The table below lists the maximum zone-centre phonon frequency without LO shift, mean nearest-neighbour distance and minimum optical phonon frequency of 11 crystals of space group P4/mmm that contain arsenic, all calculated with PET-OMat-S in UPET.

| crystal | max. phonon at Γ, no LO shift (cm⁻¹) | mean nearest-neighbour distance (Å) | min. optical phonon at Γ (cm⁻¹) |
|---|---|---|---|
| Ba2VAsO6 | 530 | 2.155 | −293 |
| ScCd2AsO6 | 808 | 2.044 | −267 |
| Mn3NiAs | 442 | 2.391 | −146 |
| AlSnAsSe | 178 | 2.800 | −49 |
| NaLaAsI | 168 | 3.095 | −28 |
| CsZn4AsN2 | 372 | 2.345 | −27 |
| MgCuAsBr | 254 | 2.623 | 24 |
| SbAs | 75 | 2.922 | 42 |
| Mg4As2S | 316 | 2.640 | 44 |
| InPt5As | 228 | 2.632 | 61 |
| EuPd2As2 | 208 | 2.714 | 80 |

The highest maximum zone-centre phonon frequency without LO shift in the table belongs to ScCd2AsO6, at 808 cm⁻¹, and the lowest to SbAs, at 75 cm⁻¹. The mean nearest-neighbour distance and the maximum zone-centre phonon frequency without LO shift tend to move in opposite directions: a larger mean nearest-neighbour distance mostly goes with a lower maximum zone-centre phonon frequency without LO shift. The trend does not hold for Mn3NiAs and CsZn4AsN2. Although the mean nearest-neighbour distance of Mn3NiAs is larger (2.391 Å against 2.345 Å), its maximum zone-centre phonon frequency without LO shift of 442 cm⁻¹ is higher than the 372 cm⁻¹ of CsZn4AsN2.

Negative entries in the phonon table are imaginary frequencies. Where they appear, the structure is not stable as given.